## Crystals that contain zinc: formation energy, density and mean nearest-neighbour distance

The table lists the formation energy, density and mean nearest-neighbour distance of 9 crystals that contain zinc, calculated with SevenNet-l3i5 in SevenNet 0.13.0. The mean atomic mass is determined by the formula and requires no calculation. It cannot be inferred from these calculations that all of the crystals are obtainable in practice, and some have so far been proposed only theoretically.

```
crystal              formation energy (eV/atom)  mean atomic mass (u)  density (g/cm³)  mean nearest-neighbour distance (Å)
ZnP4 (P2_1/c)                             -0.12                 37.86             3.37                                2.263
Na2ZnSe2 (P2_1/c)                         -0.94                 53.86             3.59                                2.646
KZnAs (P6_3/mmc)                          -0.49                 59.80             3.61                                2.842
MgZn2CuO4 (P3m1)                          -1.46                 35.33             4.81                                1.984
MgZn2 (cubic Laves)                       -0.12                 51.69             5.09                                2.765
ZnAlGaO4 (Imma)                           -2.20                 32.30             5.22                                1.955
ZnCdTeSe (R3m)                            -0.57                 96.09             5.37                                2.593
ZnGeO3 (Cm)                               -1.42                 37.20             5.39                                1.854
MgZn3O4 (Cmmm)                            -1.65                 35.56             5.87                                2.148
```

For the 4 crystals that contain oxygen, the formation energy averages -1.68 eV/atom. The remaining crystals average -0.45 eV/atom. The table shows a tendency for the mean atomic mass to rise with the formation energy. ZnP4 and ZnCdTeSe are one exception. ZnP4 has the higher formation energy of the two, -0.12 eV/atom compared with -0.57 eV/atom, while its mean atomic mass, 37.86 u, is lower than that of ZnCdTeSe, 96.09 u.